This update covers 6 crystals of space group C2 that contain gold, with the lattice parameter c and density of states near the Fermi level of each calculated with PBEsol in GPAW.

| crystal | c (Å) | DOS within 0.2 eV of the Fermi level (states/eV per atom) |
|---|---|---|
| GaInAu4 | 6.678 | 0.29 |
| InAu4Sn | 6.495 | 0.31 |
| InAu4Si | 6.598 | 0.31 |
| AgAuSn3 | 6.342 | 0.37 |
| In2AgAuSn6 | 6.318 | 0.40 |
| AgAuSb3 | 6.451 | 0.43 |

The density of states near the Fermi level is highest for AgAuSb3 and lowest for GaInAu4, with values of 0.43 states/eV per atom and 0.29 states/eV per atom. On the whole, the density of states near the Fermi level goes down as the lattice parameter c goes up, although some crystals may not fit the trend. The trend does not hold for AgAuSb3 compared with AgAuSn3. With 6.451 Å against 6.342 Å, AgAuSb3 has the larger lattice parameter c, but its density of states near the Fermi level of 0.43 states/eV per atom is higher than that of AgAuSn3, which is 0.37 states/eV per atom. The 3 crystals that contain silver have a mean density of states near the Fermi level of 0.40 states/eV per atom, compared with 0.30 states/eV per atom for the rest.